# Calculated Poisson's ratio, bulk modulus, formation energy and Debye temperature of crystals of the Cu3Au type

A table of 7 crystals of the Cu3Au type is given below, with the Poisson's ratio, bulk modulus, formation energy and Debye temperature of each. These quantities were computed with SevenNet-l3i5, and SevenNet 0.13.0 was used for the calculations.

| crystal | Poisson's ratio | bulk modulus (GPa) | formation energy (eV/atom) | elastic Debye temperature (K) |
|---|---|---|---|---|
| Ag3Pt | 0.355 | 124.16 | 0.0127 | 231.29 |
| PdPt3 | 0.379 | 223.24 | -0.0284 | 240.49 |
| Ir3Si | 0.378 | 345.60 | -0.2075 | 315.89 |
| Cu3Pt | 0.341 | 169.01 | -0.1664 | 313.83 |
| ZrNi3 | 0.358 | 194.05 | -0.4447 | 380.88 |
| CuAu3 | 0.419 | 135.75 | -0.0156 | 157.97 |
| Au3Pt | 0.420 | 170.87 | 0.0405 | 161.72 |

For Au3Pt, the formation energy is highest in the table, at 0.0405 eV/atom. For ZrNi3, it is lowest, at -0.4447 eV/atom. In general, the formation energy tends to be lower where the Debye temperature is higher. This is a tendency, not a strict rule. Not all crystals follow the trend, as Ag3Pt and CuAu3 show. The Debye temperature is higher for Ag3Pt (231.29 K versus 157.97 K), but the formation energy of Ag3Pt, 0.0127 eV/atom, is higher than that of CuAu3, -0.0156 eV/atom. A single element is replaced by the next one down its group in the series Cu3Pt -0.1664 eV/atom, Ag3Pt 0.0127 eV/atom, Au3Pt 0.0405 eV/atom. At each step, the formation energy rises. The 4 crystals that contain platinum have a mean formation energy of -0.0354 eV/atom. For the others, a mean of -0.2226 eV/atom is found.